**Volume per atom and basal-plane lattice thermal conductivity at 300 K, crystals of space group P3m1**

Calculated volume per atom and basal-plane lattice thermal conductivity at 300 K for 17 crystals of space group P3m1. Method PBEsol, program GPAW. Mean atomic mass is not a calculated result. It follows from the formula.

```
crystal    volume per atom (Å³)  basal-plane lattice thermal conductivity at 300 K (W/(m K))  mean atomic mass (u)
Al2InAs3                 24.570                                                        24.28                  65.6
Al2SbP                   24.514                                                        31.57                  51.7
AlInAsP                  24.020                                                        33.45                  61.9
Al2InAs2P                23.670                                                        21.16                  58.3
ZnCdSeS                  23.371                                                        10.31                  72.2
GaAlAs2                  22.992                                                        34.91                  61.6
SiGe5                    22.436                                                        42.20                  65.2
ZnBeTeSe                 22.301                                                        23.60                  70.2
Si7Ge5                   21.201                                                        54.41                  46.6
BeCdSeS                  20.508                                                        13.82                  58.1
Al2BAs3                  19.842                                                        31.64                  48.3
AlGaBAs3                 19.821                                                        26.07                  55.4
ZrGeC2                   14.108                                                        52.77                  47.0
ZrSiC2                   13.135                                                        42.94                  35.8
MgGeN2                   12.031                                                        65.58                  31.2
AlBPN                    11.472                                                       229.17                  20.7
TiSi2C3                  11.213                                                       149.78                  23.3
```

AlBPN has the highest basal-plane lattice thermal conductivity at 300 K in the table, 229.17 W/(m K). ZnCdSeS has the lowest, 10.31 W/(m K). Where the mean atomic mass is higher, the basal-plane lattice thermal conductivity at 300 K is mostly lower. Counterexample: mean atomic mass of SiGe5 is higher than that of AlGaBAs3 (65.2 u, 55.4 u), yet the basal-plane lattice thermal conductivity at 300 K of SiGe5 is higher (42.20 W/(m K), 26.07 W/(m K)). Mean basal-plane lattice thermal conductivity at 300 K: 95.63 W/(m K) for the 3 crystals that contain boron, 42.91 W/(m K) for the others.